## The effective hole mass and band gap of crystals of space group R3m from calculation

Using CP2K 2026.2 and rev-vdW-DF2, we determined the effective hole mass and band gap of 6 crystals of space group R3m. The table summarizes these results. The geometries were taken from an earlier relaxation with PBEsol.

| crystal | hole mass (mₑ) | band gap (eV) |
|---|---|---|
| ZrSn2N4 | 1.22 | 1.13 |
| Sc2AlGa2N5 | 0.67 | 0.73 |
| ZrHf2N4 | 0.63 | 0.77 |
| Zn3CdHgS5 | 0.33 | 0.72 |
| CdPb3Te2Se2 | 0.24 | 0.41 |
| MgPb3Te2Se2 | 0.14 | 0.37 |

- The largest band gap in the table was found for ZrSn2N4, at 1.13 eV, and the smallest for MgPb3Te2Se2, at 0.37 eV.
- A larger effective hole mass was, as a rule, accompanied by a larger band gap.
- The comparison of Sc2AlGa2N5 with ZrHf2N4 ran counter to this: an effective hole mass of 0.67 mₑ against 0.63 mₑ came with a band gap of 0.73 eV against 0.77 eV, so the band gap of Sc2AlGa2N5 was smaller.